**Basal-plane product of resistivity and mean free path and maximum zone-centre phonon frequency without LO shift in a set of crystals that contain zirconium**

The basal-plane product of resistivity and mean free path and maximum zone-centre phonon frequency without LO shift tabulated here were calculated for 13 crystals that contain zirconium. The calculations used r2SCAN and were run in the unnamed plane-wave code.

\begin{tabular}{lrrr}
\hline
crystal & structure & basal-plane product of resistivity and mean free path (×10⁻¹⁶ Ω m²) & max. phonon at Γ, no LO shift (cm⁻¹) \\
\hline
ZrTiN2 & P4/mmm & 6.443 & 570.6 \\
ZrHf2CN2 & P-3m1 & 8.573 & 619.3 \\
Zr2N & CdI2 type & 11.243 & 488.8 \\
Zr3Ag & I4/mmm & 11.730 & 188.1 \\
ZrAg & P4/nmm & 12.172 & 211.6 \\
Zr3Sn & I4/mmm & 12.926 & 201.6 \\
ZrVC2 & P4/mmm & 13.043 & 728.8 \\
ZrTaSi2 & R-3m & 13.503 & 373.2 \\
ZrPtRuSi2 & I-4m2 & 16.723 & 545.3 \\
ZrNbMoC2 & R3m & 17.394 & 621.0 \\
ZrNbN2 & P-6m2 & 19.260 & 643.4 \\
ZrHfN2 & P-6m2 & 29.412 & 636.4 \\
ZrTe & NiAs type & 34.111 & 189.9 \\
\hline
\end{tabular}

In terms of basal-plane product of resistivity and mean free path, ZrTe (34.111 ×10⁻¹⁶ Ω m²) and ZrTiN2 (6.443 ×10⁻¹⁶ Ω m²) mark the two ends of the range. There is no evident trend linking the basal-plane product of resistivity and mean free path to the maximum zone-centre phonon frequency without LO shift across these entries.